Let's look at 9 crystals that contain yttrium. We use GPAW 26.7.0 with PBE to calculate their product of resistivity and mean free path, bulk modulus, Drude plasma energy and Poisson's ratio, and the table sums them up.

| crystal | resistivity × mean free path (×10⁻¹⁶ Ω m²) | bulk modulus (GPa) | Drude plasma energy (eV) | Poisson's ratio |
|---|---|---|---|---|
| YS (rock salt) | 10.1 | 93.9 | 6.73 | 0.29 |
| YZn (CsCl type) | 10.9 | 60.7 | 4.17 | 0.27 |
| YMg (CsCl type) | 11.4 | 42.0 | 3.88 | 0.28 |
| YB2 (P6/mmm) | 11.6 | 165.6 | 5.18 | 0.14 |
| YCu (CsCl type) | 11.6 | 70.1 | 5.04 | 0.29 |
| YAu (CsCl type) | 12.5 | 85.7 | 5.21 | 0.33 |
| YZn2Cu (Heusler) | 14.7 | 77.0 | 4.54 | 0.40 |
| YGa2 (P6/mmm) | 14.8 | 72.2 | 4.80 | 0.22 |
| YSb (rock salt) | 57.3 | 60.9 | 2.48 | 0.26 |

The table shows a clear tendency. Crystals whose Drude plasma energy is higher mostly have a bulk modulus that is higher too. Take YCu and YZn2Cu. The Drude plasma energy of YCu is higher, 5.04 eV against 4.54 eV, but its bulk modulus, 70.1 GPa, is lower than that of YZn2Cu, 77.0 GPa. The bulk modulus runs from 42.0 GPa for YMg up to 165.6 GPa for YB2. With 5.18 eV for YB2 and 5.21 eV for YAu, the Drude plasma energy barely differs, yet we get 165.6 GPa and 85.7 GPa for the bulk modulus.